Here we collect calculated Young's modulus and transverse speed of sound for 12 crystals that contain antimony. The calculations used SevenNet-0 and were run in SevenNet.

```
crystal               Young's modulus (GPa)  transverse speed of sound (km/s)
In4Sb2AsP (Pm)                         32.1                             1.506
AlGaInSb3 (Cm)                         37.7                             1.682
Ga5InSb6 (R3)                          38.9                             1.657
VFeSb (half-Heusler)                   47.4                             1.466
LiLuRhSb (F-43m)                       59.0                             1.485
Si2Sb3AsO14 (P3)                       59.2                             2.366
Ga4SbAsP2 (P-42m)                      67.3                             2.311
Al7Sb2P5 (R3m)                         73.7                             3.019
Al5Ga3SbP7 (Cm)                        82.2                             3.090
Al12Sb2AsP9 (Cm)                       83.2                             3.307
Na2NbSbO6 (R-3)                       181.6                             3.831
Na3Ta2AgSb2O12 (R3)                   194.6                             3.380
```

Crystals with a higher transverse speed of sound mostly have a higher Young's modulus as well, though this is a tendency and not a strict rule. AlGaInSb3 and LiLuRhSb go against this trend. AlGaInSb3 has the higher transverse speed of sound of the two (1.682 km/s against 1.485 km/s), yet its Young's modulus (37.7 GPa) is lower than that of LiLuRhSb (59.0 GPa). Of all the crystals listed, Na2NbSbO6 has the highest transverse speed of sound, at 3.831 km/s. The lowest value belongs to VFeSb, at 1.466 km/s.